### Poisson's ratio, shear modulus and density across crystals of space group Cm

Table entries give the Poisson's ratio, shear modulus and density for 8 crystals of space group Cm. These values come from MACE-MPA-0 calculations carried out in MACE 0.3.16. The column of mean atomic masses is derived from the formula, not from the calculations.

| crystal | Poisson's ratio | mean atomic mass (u) | shear modulus (GPa) | density (g/cm³) |
|---|---|---|---|---|
| Si3Sn3Pb4 | 0.3711 | 126.92 | 11.15 | 6.5 |
| Mg3Cd3Se4S2 | 0.3449 | 65.85 | 15.59 | 4.0 |
| In6As5P | 0.3259 | 91.21 | 21.82 | 5.2 |
| Al8In2SbAs4P5 | 0.3078 | 51.09 | 34.77 | 3.6 |
| Ge7Sn | 0.2659 | 78.39 | 37.13 | 5.2 |
| MgZn5Al3GaO12 | 0.3525 | 31.54 | 52.07 | 4.7 |
| YAl4Ga3N8 | 0.2999 | 32.38 | 75.03 | 4.5 |
| AlGa5N6 | 0.2342 | 38.30 | 102.21 | 5.5 |

The shear modulus ranges from 11.15 GPa for Si3Sn3Pb4 to 102.21 GPa for AlGa5N6. Where the shear modulus is higher, the mean atomic mass is mostly lower. The tendency does not hold for AlGa5N6 and MgZn5Al3GaO12: AlGa5N6 has the higher shear modulus, 102.21 GPa against 52.07 GPa, but a higher mean atomic mass, 38.30 u against 31.54 u. Among the 3 entries that contain gallium, the mean shear modulus is 76.44 GPa. Among the other entries, it is 24.09 GPa.